# Point defects in crystals that contain iron: maximum atomic spin moment, gap between filled and empty levels and outward shift of the neighbours

Below are the maximum atomic spin moment, gap between filled and empty levels and outward shift of the neighbours of 8 point defects in crystals that contain iron, all computed with PBE using the unnamed code.

```
crystal	crystal structure	defect	max. spin moment of an atom (μB)	gap between filled and empty levels (eV)	mean outward shift of neighbours (Å)
FeAgC2O6	R-3	O vacancy, cell of 29 atoms	3.464	0.00	0.41
BiFeO3	R3c	Bi vacancy, cell of 29 atoms	3.436	0.00	0.25
V2MnFeO7	C2	O vacancy (site 4 of 4), cell of 32 atoms	3.867	0.00	0.18
Na2FeO4	Cmcm	Na vacancy (6-fold site), cell of 27 atoms	1.072	0.00	0.09
SrFe2P4O14	P-1	Fe vacancy (site 2 of 2), cell of 41 atoms	3.731	0.00	0.26
FeSbO4	I-4m2	Sb vacancy, cell of 35 atoms	3.565	0.16	0.21
FeAgMo2O8	P2	O vacancy (site 1 of 4), cell of 23 atoms	3.353	0.17	0.53
HfZnFe2O6	R3	Zn vacancy, cell of 39 atoms	3.534	0.26	0.13
```

At 0.53 Å, the outward shift of the neighbours of the O vacancy in FeAgMo2O8 is the largest in the table. At 0.09 Å, that of the Na vacancy in Na2FeO4 is the smallest. The outward shift of the neighbours says little about the maximum atomic spin moment in this set of crystals.